## Values of electron affinity and minimum direct gap in films that contain magnesium

This table covers 17 films that contain magnesium. Their electron affinity and minimum direct gap were obtained from calculations with LDA in CP2K 2026.2. Before these calculations, the structures had been relaxed using PBEsol.

```
crystal         crystal structure    film  electron affinity (eV)  minimum direct gap (eV)
MgZn3O4(010)                   Cm   6.5 Å                   4.492                      1.8
MgTe(11-20)              wurtzite  11.4 Å                   3.643                      2.5
MgSiO3(100)                  C2/m  20.7 Å                   3.826                      3.1
CaMgO4(001)                P2_1/c   7.7 Å                   1.847                      3.0
MgO(11-20)               wurtzite   8.3 Å                   2.962                      2.8
MgCdSeS(11-20)                R3m   6.2 Å                   3.928                      2.1
Mg2ZnO3(010)                 Immm   8.5 Å                   2.922                      2.4
MgZnSe2(11-20)                R3m  12.2 Å                   4.038                      1.9
La2MgTiO6(010)             P2_1/c   8.4 Å                   3.178                      3.0
Mg4AlSb(11-20)               R-3m   4.7 Å                   3.549                      0.6
Mg2SiSnN4(100)                I-4   4.7 Å                   3.994                      0.9
MgSiP2(110)                 I-42d   4.1 Å                   4.728                      1.4
MgSiN2(010)                Pna2_1   9.7 Å                   2.977                      3.2
Mg3ZnO4(11-20)               R-3m   4.5 Å                   4.076                      0.5
MgGeO3(100)                  C2/m  16.0 Å                   4.851                      1.8
MgPbO3(11-20)                 R3c  10.8 Å                   6.539                      0.7
Mg4ZnO5(010)                 Immm   8.4 Å                   2.523                      2.7
```

A larger electron affinity tends to go with a smaller minimum direct gap, although not in every case. One departure from the trend concerns MgSiO3(100) and Mg2ZnO3(010). The electron affinity is 3.826 eV for MgSiO3(100) and 2.922 eV for Mg2ZnO3(010), while the minimum direct gap is 3.1 eV and 2.4 eV respectively, so the minimum direct gap of MgSiO3(100) is larger. MgSiN2(010) shows the largest minimum direct gap in the table (3.2 eV), while Mg3ZnO4(11-20) shows the smallest minimum direct gap (0.5 eV).